Calculations with r2SCAN, carried out in VASP, provided the formation energy, mean nearest-neighbour distance and minimum direct gap of the 11 crystals of space group I-4m2 that contain tin given in the table.

| crystal | formation energy (eV/atom) | mean nearest-neighbour distance (Å) | minimum direct gap (eV) |
|---|---|---|---|
| Hf2SiSnO8 | -3.04 | 1.834 | 4.179 |
| TiSnO4 | -2.56 | 1.989 | 3.139 |
| GeSnO4 | -1.74 | 1.920 | 2.633 |
| SiGeSn2O8 | -2.02 | 1.754 | 2.467 |
| Si4SnC5 | -0.07 | 1.924 | 1.567 |
| Sc2SnTe4 | -0.99 | 2.911 | 0.694 |
| Si5Sn | 0.10 | 2.408 | 0.480 |
| Si2Sn | 0.15 | 2.493 | 0.473 |
| Si4Ge5Sn | 0.06 | 2.436 | 0.445 |
| Si2Ge3Sn | 0.07 | 2.458 | 0.437 |
| SiGe4Sn | 0.05 | 2.480 | 0.173 |

In general, a higher formation energy is accompanied by a smaller minimum direct gap. Counter to this tendency, the minimum direct gap of Si5Sn (0.480 eV) is larger than that of SiGe4Sn (0.173 eV), even though the formation energy of Si5Sn is higher (0.10 eV/atom vs 0.05 eV/atom). The formation energy is highest for Si2Sn (0.15 eV/atom) and lowest for Hf2SiSnO8 (-3.04 eV/atom). The 4 crystals that contain oxygen have a mean formation energy of -2.34 eV/atom, whereas the mean for the remaining crystals is -0.09 eV/atom.